For 7 crystals of space group P-43m that contain antimony the lattice parameter a, Debye temperature and shear modulus were computed with LDA, using GPAW 26.7.0, and the results are listed below.

| crystal | a (Å) | elastic Debye temperature (K) | shear modulus (GPa) |
|---|---|---|---|
| Cu3SbTe4 | 5.689 | 205.51 | 22.75 |
| GaIn3Sb4 | 6.332 | 212.52 | 24.19 |
| In4SbAs3 | 6.119 | 228.40 | 25.73 |
| Ga3InSb4 | 6.143 | 240.76 | 28.92 |
| In4SbP3 | 5.969 | 265.26 | 29.81 |
| Y3ScPt4Sb4 | 6.417 | 284.03 | 56.91 |
| YSc3Pt4Sb4 | 6.309 | 297.58 | 59.99 |

YSc3Pt4Sb4 has the highest shear modulus, at 59.99 GPa, while Cu3SbTe4 has the lowest, at 22.75 GPa. Sorted by Debye temperature, the crystals fall in exactly the order they take when sorted by shear modulus.